Point defects in crystals that contain tin: density of states near the Fermi level, change in volume per atom and distance to the site's neighbours

Calculations with r2SCAN in VASP 6.6.1 gave density of states near the Fermi level, change in volume per atom and distance to the site's neighbours for 8 point defects in crystals that contain tin, as tabulated below.

| crystal | crystal structure | defect | DOS within 0.4 eV of the Fermi level (states/eV per atom) | change in volume (%) | mean distance to neighbours (Å) |
|---|---|---|---|---|---|
| KAu4Sn2 | I4/mcm | La-doped, cell of 28 atoms | 0.3 | -1.76 | 3.2816 |
| Hf2SnC | P6_3/mmc | Ga-doped, cell of 32 atoms | 0.3 | -0.82 | 3.1690 |
| Nb2SnC | P6_3/mmc | Pb-doped, cell of 32 atoms | 0.5 | 0.57 | 3.1450 |
| CdSn2As2 | R-3m | 14.3% Mg | 0.3 | -0.31 | 2.8703 |
| Cu3Sn | Pmmn | 12.5% Bi | 0.2 | 1.57 | 2.8368 |
| TiCo2Sn | Heusler | Zn-doped, cell of 32 atoms | 0.3 | -1.59 | 2.5667 |
| CuSnPF | P4/mmm | 12.5% Ag | 0.1 | 0.80 | 2.3619 |
| Cu3Sn4O12 | Im-3 | 25% Ge | 0.2 | -4.36 | 1.9224 |

Density of states near the Fermi level generally follows distance to the site's neighbours: crystals whose distance to the site's neighbours is larger mostly have a higher density of states near the Fermi level. Compare La-doped KAu4Sn2 and Pb-doped Nb2SnC: La-doped KAu4Sn2 has the larger distance to the site's neighbours (3.2816 Å, 3.1450 Å), yet its density of states near the Fermi level of 0.3 states/eV per atom is lower than that of Pb-doped Nb2SnC, 0.5 states/eV per atom.